Below are the mean nearest-neighbour distance, minimum direct gap, electron affinity and ionisation energy of 16 films with (010) faces that contain oxygen. All values were calculated with PBEsol, using Quantum ESPRESSO 7.5.

| crystal | crystal structure | film | mean nearest-neighbour distance (Å) | minimum direct gap (eV) | electron affinity (eV) | ionisation energy (eV) |
|---|---|---|---|---|---|---|
| YTaO4(010) | P2_1/c | 4.9 Å | 1.929 | 4.333 | 3.315 | 7.6 |
| ZrO2(010) | P2_1/c | 7.8 Å | 2.016 | 2.150 | 1.528 | 3.7 |
| SrSO3(010) | P2_1/m | 10.5 Å | 1.734 | 3.863 | 2.000 | 5.9 |
| LaYO3(010) | C2/m | 3.8 Å | 2.183 | 2.933 | 1.464 | 4.3 |
| V2O5(010) | Pmmn | 11.5 Å | 1.688 | 1.703 | 5.434 | 6.7 |
| HfO2(010) | Pca2_1 | 10.0 Å | 2.051 | 3.692 | 3.473 | 7.1 |
| In2CuAuO4(010) | C2/m | 5.0 Å | 1.961 | 0.362 | 4.389 | 4.6 |
| YIn2Cu3O6(010) | C2/m | 5.1 Å | 1.878 | 0.958 | 3.892 | 4.8 |
| V2CdO6(010) | C2/m | 5.3 Å | 1.748 | 2.154 | 4.879 | 7.0 |
| CsSO2F(010) | Pnma | 9.5 Å | 1.856 | 4.047 | 2.285 | 6.3 |
| Li2HfO3(010) | C2/c | 8.9 Å | 1.942 | 3.273 | 2.321 | 5.6 |
| LaY3O6(010) | Cm | 3.7 Å | 2.147 | 2.977 | 1.837 | 4.7 |
| AgBiO2(010) | C2/m | 7.1 Å | 2.055 | 1.737 | 3.204 | 4.9 |
| Na3In2CoO6(010) | C2/m | 14.1 Å | 2.078 | 0.599 | 3.155 | 3.6 |
| Li2TaNbO6(010) | Amm2 | 6.6 Å | 1.866 | 3.991 | 3.850 | 7.8 |
| YScO3(010) | P2_1/m | 5.6 Å | 2.055 | 3.313 | 1.446 | 4.5 |

The mean nearest-neighbour distance tends to fall as the ionisation energy rises. Compare YTaO4(010) with SrSO3(010): the ionisation energy is 7.6 eV and 5.9 eV, so YTaO4(010) has the higher ionisation energy. The mean nearest-neighbour distance of YTaO4(010) (1.929 Å) is nevertheless larger than that of SrSO3(010) (1.734 Å). In the table, LaYO3(010) has the largest mean nearest-neighbour distance, at 2.183 Å, and V2O5(010) has the smallest mean nearest-neighbour distance, at 1.688 Å.